## The work function and density of states near the Fermi level of films with (110) faces

The values in the table below are the work function and density of states near the Fermi level of 12 films with (110) faces, calculated with PBEsol using VASP.

```
crystal	crystal structure	film	work function (eV)	DOS within 0.2 eV of the Fermi level (states/eV per atom)
TaW3(110)	Fm-3m	9.0 Å	4.80	0.73
Ti7Ru14Si5Sn2(110)	–	15 Å, Sn at the surface	4.35	0.41
Ta(110)	–	14 Å, Ta at the surface	4.85	1.27
Hf2NiRu(110)	P4/mmm	6.7 Å	4.20	0.67
TaMo(110)	CsCl type	9.0 Å	4.67	0.82
TiH2(110)	fluorite	10.8 Å	3.24	0.53
ZnCo2Ge(110)	Heusler	8.0 Å	4.96	0.82
TiN(110)	rock salt	17.8 Å	3.19	0.42
ZrTiCN(110)	P4/mmm	6.7 Å	3.12	0.30
HfTiN2(110)	P4/mmm	6.6 Å	2.50	0.41
GaIn2Te3(110)	–	13 Å, Ga at the surface	4.53	0.46
Rh(110)	–	8 Å, Rh at the surface	4.60	1.63
```

The work function follows the density of states near the Fermi level fairly well, in the sense that crystals whose density of states near the Fermi level is higher mostly have a larger work function too. Rh(110) and ZnCo2Ge(110) go against the trend. With a density of states near the Fermi level of 1.63 states/eV per atom, Rh(110) lies above ZnCo2Ge(110) at 0.82 states/eV per atom, while its work function is smaller, at 4.60 eV against 4.96 eV.

Hf2NiRu(110) and GaIn2Te3(110) go against it too, since Hf2NiRu(110) has the higher density of states near the Fermi level (0.67 states/eV per atom against 0.46 states/eV per atom) and yet its work function is smaller than that of GaIn2Te3(110) (4.20 eV against 4.53 eV). If you separate out the 5 crystals that contain titanium, their mean density of states near the Fermi level is 0.41 states/eV per atom, against 0.91 states/eV per atom for the remaining ones.